Computed Poisson's ratio, shear modulus, longitudinal speed of sound and minimum optical phonon frequency for crystals of three elements

This table contains the Poisson's ratio, shear modulus, longitudinal speed of sound and minimum optical phonon frequency of 16 crystals of three elements. All values were obtained from calculations with PBEsol in the unnamed code.

```
crystal	Poisson's ratio	shear modulus (GPa)	longitudinal speed of sound (km/s)	min. optical phonon at Γ (cm⁻¹)
Sc2ZrN3 (P-3m1)	0.1983	174	9.22	165.6
Si2Ge3C (P3m1)	0.2419	57	6.23	71.5
Y3NbO7 (Cmcm)	0.2551	87	6.92	-98.3
TiVAs (P4/nmm)	0.2586	76	6.10	104.5
NbMoN2 (P-6m2)	0.2626	201	8.44	185.6
TiVC (P4/nmm)	0.2629	124	8.45	171.4
TiVN (P4/nmm)	0.2637	137	8.59	188.6
Al3RhIr2 (P4/mmm)	0.2849	118	5.76	94.5
ZrTi2C (Cmmm)	0.2855	66	6.39	166.4
Al4PN3 (P3m1)	0.2885	74	9.11	98.8
Ga2In5As7 (R3m)	0.2899	28	4.17	25.5
VSiC2 (R3m)	0.3061	95	9.25	167.7
Li2PbF6 (P321)	0.3111	16	3.41	42.4
MgCdGe (half-Heusler)	0.3194	22	3.97	135.8
NbSiC2 (R3m)	0.3266	79	7.86	137.2
In3AsN2 (I-4m2)	0.3732	27	4.53	57.8
```

The shear modulus and the minimum optical phonon frequency tend to increase together: crystals with a higher shear modulus mostly show a higher minimum optical phonon frequency. Y3NbO7 departs from this tendency: its shear modulus is higher than that of MgCdGe (87 GPa against 22 GPa), yet its minimum optical phonon frequency is lower (-98.3 cm⁻¹ against 135.8 cm⁻¹). A mean minimum optical phonon frequency of 158.1 cm⁻¹ is found for the 4 crystals that contain vanadium, compared with 90.2 cm⁻¹ for the rest of the table. The negative entries in the table below are to be read as imaginary frequencies, which show that the structure, as given, is not dynamically stable.